This table gives computed transverse speed of sound, Young's modulus, volume per atom and elastic constant C13 for 9 crystals of space group P3m1. The calculations used PBE as implemented in VASP 6.6.1.

```
crystal    transverse speed of sound (km/s)  Young's modulus (GPa)  volume per atom (Å³)  C13 (GPa)
ZnSiN2                                4.420                    232                  10.8       76.8
Al3SbAs2                              3.039                     88                  25.7       30.0
Si5Pb                                 3.023                     95                  23.3       34.4
AlIn2As2P                             2.626                     81                  26.4       31.4
Hg4TeSeS2                             1.336                     36                  30.4       29.0
BaCd2TeC                              1.863                     56                  26.5       30.2
GaIn2P3                               2.828                     89                  24.6       33.4
CaTiSeO2                              2.978                    103                  15.2       69.4
Ga3AlN4                               4.526                    270                  11.5       82.2
```

We observe a positive trend between the elastic constant C13 and the Young's modulus. Exceptions may occur. AlIn2As2P and Al3SbAs2 run against this trend. AlIn2As2P has the higher elastic constant C13 (31.4 GPa against 30.0 GPa). Yet its Young's modulus is lower (81 GPa against 88 GPa).